Calculated values of formation energy and volume per atom follow for 14 crystals that contain selenium. Method: PET-MAD-S 1.6. Program: UPET 0.3.1. Note on the mass column: it is taken from the formula and was not calculated.

```
crystal              formation energy (eV/atom)  volume per atom (Å³)  mean atomic mass (u)
ScSe (NiAs type)                         -1.823                20.678                 61.96
LiScSe2 (P-6m2)                          -1.648                24.168                 52.46
ScZn2Se3F (P-6m2)                        -1.505                17.622                 61.66
ZnAlGaSe4 (I-4)                          -0.889                24.235                 68.28
MgCd5TeSe5 (Cm)                          -0.843                29.372                 92.40
MgZn3Hg2Se6 (P1)                         -0.755                25.444                 91.29
Cd6TeSeS4 (P3m1)                         -0.750                27.369                 84.11
ZnCd3TeSe2S (Pm)                         -0.739                27.691                 90.03
Na4Ag4Te2SeS (I4mm)                      -0.690                23.249                 74.14
ZnPbTeSe (P3m1)                          -0.504                33.762                119.79
Sn2SeS (P4/nmm)                          -0.428                27.369                 87.11
ZnSn5Se6 (R3)                            -0.319                32.018                 94.40
Hg2TeSe (Pmc2_1)                         -0.227                32.617                151.94
Ge3SnSe4 (Pmmm)                          -0.192                23.692                 81.56
```

- In most cases, a higher mean atomic mass goes with a higher formation energy.
- MgCd5TeSe5 and Ge3SnSe4 do not fit. With 92.40 u against 81.56 u, MgCd5TeSe5 has the higher mean atomic mass. Its formation energy, -0.843 eV/atom, is nonetheless lower than that of Ge3SnSe4, -0.192 eV/atom.
- The 3 crystals that contain scandium have a mean formation energy of -1.659 eV/atom. The others average -0.576 eV/atom.